Density, formation energy and lattice parameter a of crystals with the rock-salt structure that contain silicon

UPET calculations at the PET-OMat-S level gave the density, formation energy and lattice parameter a of the 6 crystals with the rock-salt structure that contain silicon listed here.

```json
[
  {"crystal": "SiC", "density (g/cm³)": 3.980, "formation energy (eV/atom)": 0.49, "a (Å)": 4.0599},
  {"crystal": "FeSi", "density (g/cm³)": 5.437, "formation energy (eV/atom)": 0.26, "a (Å)": 4.6806},
  {"crystal": "CoSi", "density (g/cm³)": 5.669, "formation energy (eV/atom)": 0.11, "a (Å)": 4.6716},
  {"crystal": "RuSi", "density (g/cm³)": 7.346, "formation energy (eV/atom)": 0.04, "a (Å)": 4.8879},
  {"crystal": "NiSi", "density (g/cm³)": 5.403, "formation energy (eV/atom)": 0.03, "a (Å)": 4.7428},
  {"crystal": "TiSi", "density (g/cm³)": 3.819, "formation energy (eV/atom)": -0.44, "a (Å)": 5.0931}
]
```

The formation energy ranges from -0.44 eV/atom for TiSi to 0.49 eV/atom for SiC. Formation energy and lattice parameter a mostly move in opposite directions here. FeSi runs against this: its formation energy is higher than that of CoSi (0.26 eV/atom against 0.11 eV/atom), but its lattice parameter a is larger (4.6806 Å against 4.6716 Å).